**Density of states near the Fermi level and Fermi velocity for a set of crystals that contain carbon**

For 9 crystals that contain carbon I calculated the density of states near the Fermi level and Fermi velocity with PW91, running the calculations in SIESTA. The table lists the results. Before these calculations, the crystal structures were relaxed with PBEsol. Note on the mean atomic mass: it is derived from the formula, not from the calculations.

| crystal | structure | mean atomic mass (u) | DOS within 0.2 eV of the Fermi level (states/eV per atom) | mean Fermi velocity (×10⁵ m/s) |
|---|---|---|---|---|
| HfWC | P3m1 | 124.8 | 0.3 | 2.234 |
| TiMoC2 | P-3m1 | 42.0 | 0.5 | 3.109 |
| ZrTiC | R3m | 50.4 | 0.5 | 3.288 |
| TaMnC2 | Amm2 | 65.0 | 0.5 | 3.466 |
| WMoC2 | P-3m1 | 76.0 | 0.3 | 3.599 |
| HfWCN | P3m1 | 97.1 | 0.4 | 3.673 |
| TaMoC2 | P-3m1 | 75.2 | 0.6 | 3.896 |
| TaCrC2 | R-3m | 64.2 | 0.4 | 4.331 |
| NbVCN | R3m | 42.5 | 0.4 | 4.673 |

Of all the crystals here, NbVCN has the highest Fermi velocity (4.673 ×10⁵ m/s) and HfWC the lowest Fermi velocity (2.234 ×10⁵ m/s). The mean atomic mass and the Fermi velocity do not follow each other in any clear way here.